Below are 9 films that contain aluminium. For each one, the table gives electron affinity and minimum direct gap. The values come from PBE0@PBE calculations in GPAW 26.7.0. The structures used here come from an earlier relaxation with PBEsol.

```
crystal	crystal structure	film	electron affinity (eV)	minimum direct gap (eV)
AlIn2SbP2(100)	Imm2	10.5 Å	3.7	2.3
Al3In2As5(100)	Imm2	8.3 Å	3.6	2.4
AlInAsP(010)	Pm	10.2 Å	3.9	2.6
Al2GaAs2P(11-20)	P3m1	7.9 Å	3.7	2.8
AlAs(11-20)	wurtzite	12.0 Å	3.3	2.9
AlGaIn2As3P(010)	Cm	4.1 Å	3.1	3.2
AlP(11-20)	wurtzite	9.7 Å	3.4	3.3
GaAlN2(11-20)	R3m	7.8 Å	3.0	3.9
LaAlO3(11-20)	R-3c	10.7 Å	1.6	6.2
```

AlInAsP(010) has the largest electron affinity, at 3.9 eV. LaAlO3(11-20) has the smallest, at 1.6 eV. Sort the crystals by electron affinity. The minimum direct gap then mostly falls along the list. So a larger electron affinity tends to go with a smaller minimum direct gap. The tendency does not hold for AlInAsP(010) and AlIn2SbP2(100). The electron affinity is 3.9 eV for AlInAsP(010) and 3.7 eV for AlIn2SbP2(100). The minimum direct gap is 2.6 eV for AlInAsP(010) and 2.3 eV for AlIn2SbP2(100), so larger for AlInAsP(010).